Calculated formation energy, lattice parameter a and net spin moment per atom of 8 crystals of the CsCl type are given below. Method: HSE06. Program: the unnamed code. Mean atomic masses are taken from the formulas, not from the calculations.

| crystal | formation energy (eV/atom) | a (Å) | mean atomic mass (u) | net moment per atom (μB) |
|---|---|---|---|---|
| CoSi | -0.33 | 2.758 | 43.5 | 0.48 |
| AlFe | 0.28 | 2.838 | 41.4 | 0.41 |
| CoNi | -0.05 | 2.843 | 58.8 | 1.39 |
| FeCo | -0.45 | 2.869 | 57.4 | 2.50 |
| VCo | -0.30 | 2.907 | 54.9 | 1.01 |
| VRh | -0.51 | 3.044 | 76.9 | 1.03 |
| VPt | -0.58 | 3.135 | 123.0 | 1.46 |
| ZrCo | -0.52 | 3.242 | 75.1 | 0.50 |

- Crystals with a larger lattice parameter a mostly have a higher mean atomic mass as well.
- The tendency does not hold for VCo and CoNi. Although the lattice parameter a of VCo (2.907 Å) is larger than that of CoNi (2.843 Å), its mean atomic mass (54.9 u) is lower than that of CoNi (58.8 u).
- The lattice parameter a of ZrCo, 3.242 Å, is the largest in the table. That of CoSi, 2.758 Å, is the smallest.